# The electron affinity and band gap of films that contain oxygen

In this section we turn to 8 films that contain oxygen, whose electron affinity and band gap were calculated with r2SCAN+D4 using VASP and are set out in the table below. All structures had first been relaxed with r2SCAN, and the present calculations were carried out on these relaxed structures.

```
crystal         crystal structure    film  electron affinity (eV)  band gap (eV)
LiInSi2O6(001)               C2/c   5.1 Å                     4.4            1.8
Au2O3(010)                   Fdd2  12.8 Å                     6.3            0.4
MgO(110)                rock salt  10.4 Å                     2.2            2.7
SrSO3(010)                 P2_1/m  10.5 Å                     1.5            4.5
LaCuSeO(100)               P4/nmm   4.0 Å                     2.6            1.4
LaCO(010)                    C2/m   7.9 Å                     1.5            3.2
SiO2(0001)                 P3_221   5.5 Å                     4.4            4.2
Li2SiO3(110)               Cmc2_1  13.7 Å                     2.0            5.1
```

The largest band gap in the table belongs to Li2SiO3(110) and the smallest to Au2O3(010), the two values being 5.1 eV and 0.4 eV. A tendency can be seen between the two properties, in that a larger electron affinity usually comes with a smaller band gap. The tendency does not hold everywhere. Compared with MgO(110), SiO2(0001) has the larger electron affinity (4.4 eV against 2.2 eV) but a band gap that is larger, 4.2 eV against 2.7 eV.